Density of states near the Fermi level, maximum atomic spin moment and distance to the site's neighbours of point defects in crystals that contain iron: calculated values

Below are 16 point defects in crystals that contain iron. Their density of states near the Fermi level, maximum atomic spin moment and distance to the site's neighbours were computed at the PBEsol level with Quantum ESPRESSO.

```
crystal	crystal structure	defect	DOS within 0.4 eV of the Fermi level (states/eV per atom)	max. spin moment of an atom (μB)	mean distance to neighbours (Å)
FeCo5	P-6m2	20% Al	1.04	2.332	2.499
Fe3Pt	Cu3Au type	Pb-doped, cell of 32 atoms	1.07	2.588	2.665
FeCo2Ni	P4/mmm	25% Zn	1.03	2.592	2.488
Sr2FeClO3	P4/nmm	16.7% N	0.36	3.041	1.712
FeNiPdPt	Pmmm	25% Co	0.82	3.112	2.581
InFeNi6	P4/mmm	16.7% Co	0.96	2.814	2.594
FeNiPt	P3m1	25% Cu	0.93	2.748	2.609
SrFeCO2	P4/mmm	16.7% N	0.40	1.959	1.786
FeCoNiPd	Pmmm	25% Au	0.81	2.911	2.650
FeCO3	R-3c	25% B	0.62	3.533	1.375
FeNi3	Cmmm	16.7% Cu	0.98	2.708	2.473
CrFeB4	P-6m2	Mn-doped, cell of 24 atoms	0.46	0.064	2.083
MnFeCo3Ni3	P4mm	16.7% Pd	1.17	2.804	2.522
Ba2NbFeO6	P4/mmm	16.7% F	0.29	3.369	2.055
FeN	I-4m2	12.5% Se, +2.4% biaxial strain in the (001) plane	0.74	0.870	2.244
FeNi	P4/mmm	25% Pt, +0.75% biaxial strain in the (001) plane	0.75	2.679	2.527
```

Compare any two crystals in the table. In most cases, the one with the higher density of states near the Fermi level also has the larger distance to the site's neighbours. An example against the trend is FeCo5 with 20% Al compared with FeCoNiPd with 25% Au. With 1.04 states/eV per atom against 0.81 states/eV per atom, FeCo5 with 20% Al has the higher density of states near the Fermi level. Its distance to the site's neighbours, however, is smaller: 2.499 Å against 2.650 Å. Some crystals here contain oxygen, namely 4 of them. Their density of states near the Fermi level averages 0.42 states/eV per atom. The rest average 0.90 states/eV per atom.